Values of Poisson's ratio, mean nearest-neighbour distance and Young's modulus were computed with LDA in Quantum ESPRESSO 7.5 for 14 crystals that contain strontium. They are listed below.

```
crystal	Poisson's ratio	mean nearest-neighbour distance (Å)	Young's modulus (GPa)
SrLa3 (Cu3Au type)	0.25	3.683	38.83
SrCl2 (fluorite)	0.33	2.944	44.69
SrMgGe (half-Heusler)	0.28	2.978	55.91
SrTe (rock salt)	0.25	3.263	59.40
SrSn3Te4 (Pm-3m)	0.28	3.158	64.52
SrSe (rock salt)	0.24	3.061	78.13
Sr4TeS3 (Pm-3m)	0.24	3.044	80.08
SrPb3S4 (Pm-3m)	0.28	2.927	85.48
SrS (rock salt)	0.24	2.951	91.90
SrF2 (fluorite)	0.31	2.452	99.02
LiSrH3 (cubic perovskite)	0.10	2.002	120.73
SrLaCu4Si4 (Cmmm)	0.25	2.530	172.98
SrCaO2 (P4/mmm)	0.24	2.452	179.98
BaSrTi2O6 (Fm-3m)	0.24	2.114	309.92
```

The mean nearest-neighbour distance ranges from 2.002 Å for LiSrH3 to 3.683 Å for SrLa3. For most crystals in the table, a higher Young's modulus corresponds to a smaller mean nearest-neighbour distance.

One exception is SrSe. Its Young's modulus is higher than that of SrCl2 (78.13 GPa against 44.69 GPa), but its mean nearest-neighbour distance, 3.061 Å, is larger than that of SrCl2, 2.944 Å. The mean nearest-neighbour distance increases steadily along SrS 2.951 Å, SrSe 3.061 Å, SrTe 3.263 Å, in which a single element is replaced by the heavier members of its group.